The table below lists the longitudinal speeds of sound of 8 crystals that contain vanadium, calculated with SevenNet-l3i5 in SevenNet 0.13.0. It should be kept in mind that the mean atomic mass follows from the formula and is therefore not an outcome of the calculations.

```
crystal,structure,longitudinal speed of sound (km/s),mean atomic mass (u)
TiVO4,I4_1md,9.0,27.1
TiVC2,Fd-3m,9.4,30.7
TiV3N4,Pm-3m,7.7,32.1
HfVO4,I4_1md,6.4,48.9
VMn,CsCl type,6.4,52.9
TiV3Pd4Si4,Pm,5.9,61.6
Hf3VN4,Pm-3m,6.0,80.3
Hf4VC5,R-3m,6.4,82.5
```

The longitudinal speed of sound ranges from 5.9 km/s for TiV3Pd4Si4 to 9.4 km/s for TiVC2. As a general tendency, rather than a rule, the crystals with a higher mean atomic mass are those with a lower longitudinal speed of sound. Hf4VC5 departs from this tendency: its mean atomic mass is higher than that of TiV3Pd4Si4 (82.5 u against 61.6 u), yet its longitudinal speed of sound is higher (6.4 km/s against 5.9 km/s). Separating the 4 crystals that contain titanium from the remainder gives mean values of the longitudinal speed of sound of 8.0 km/s and 6.3 km/s, respectively.